Here we have 9 crystals of space group Pnma. For each one, the mean nearest-neighbour distance and density were calculated with SevenNet-l3i5+D3(BJ) in SevenNet.

```
crystal	mean nearest-neighbour distance (Å)	density (g/cm³)
YScO3	2.121	4.9
BiSBr	2.770	6.6
CdSnO3	2.121	7.4
AsPO4	1.594	3.7
BiSI	2.833	6.9
Rb2S	3.276	3.2
LiTaO3	1.927	7.8
GdScO3	2.128	6.6
BiSCl	2.728	6.0
```

Now compare the mean nearest-neighbour distance with the density. In this table there is no clear relation between them.